# Crystals of three elements, calculated Debye temperature, Young's modulus and elastic constant C33

Listed are 14 crystals of three elements with their Debye temperature, Young's modulus and elastic constant C33, all computed at the MACE-MPA-0 level in MACE.

```json
[
  {"crystal": "MnAl2B6 (R-3m)", "elastic Debye temperature (K)": 805.32, "Young's modulus (GPa)": 247, "C33 (GPa)": 355.98},
  {"crystal": "ScFeO3 (R3c)", "elastic Debye temperature (K)": 591.27, "Young's modulus (GPa)": 182, "C33 (GPa)": 227.67},
  {"crystal": "Al2CoRu (I4/mmm)", "elastic Debye temperature (K)": 582.08, "Young's modulus (GPa)": 295, "C33 (GPa)": 322.97},
  {"crystal": "HfTiN2 (P4/mmm)", "elastic Debye temperature (K)": 562.09, "Young's modulus (GPa)": 352, "C33 (GPa)": 518.08},
  {"crystal": "NbAl10W (P312)", "elastic Debye temperature (K)": 535.03, "Young's modulus (GPa)": 201, "C33 (GPa)": 286.54},
  {"crystal": "Nb5SiC6 (P31m)", "elastic Debye temperature (K)": 470.03, "Young's modulus (GPa)": 179, "C33 (GPa)": 420.66},
  {"crystal": "TiAl3Co2 (P-3m1)", "elastic Debye temperature (K)": 422.88, "Young's modulus (GPa)": 121, "C33 (GPa)": 232.44},
  {"crystal": "Ti2NbRu3 (P4/mmm)", "elastic Debye temperature (K)": 381.57, "Young's modulus (GPa)": 194, "C33 (GPa)": 284.80},
  {"crystal": "MgAl2Ga (I-4m2)", "elastic Debye temperature (K)": 303.64, "Young's modulus (GPa)": 52, "C33 (GPa)": 87.49},
  {"crystal": "PbGeO3 (R32)", "elastic Debye temperature (K)": 299.01, "Young's modulus (GPa)": 100, "C33 (GPa)": 191.33},
  {"crystal": "TaW5N6 (P3m1)", "elastic Debye temperature (K)": 280.87, "Young's modulus (GPa)": 138, "C33 (GPa)": 192.23},
  {"crystal": "Cd3SeS2 (P-3m1)", "elastic Debye temperature (K)": 257.67, "Young's modulus (GPa)": 75, "C33 (GPa)": 103.13},
  {"crystal": "LiHgO (P4/mmm)", "elastic Debye temperature (K)": 255.18, "Young's modulus (GPa)": 80, "C33 (GPa)": 226.48},
  {"crystal": "GaIn3As4 (P3m1)", "elastic Debye temperature (K)": 231.77, "Young's modulus (GPa)": 62, "C33 (GPa)": 108.79}
]
```

Young's modulus and elastic constant C33 tend to rise together: a higher Young's modulus mostly means a higher elastic constant C33. NbAl10W and Nb5SiC6 run against the tendency. NbAl10W has the higher Young's modulus, 201 GPa against 179 GPa, yet the lower elastic constant C33, 286.54 GPa against 420.66 GPa. ScFeO3 and Nb5SiC6 are close in Young's modulus, at 182 GPa and 179 GPa, yet far apart in elastic constant C33, at 227.67 GPa and 420.66 GPa.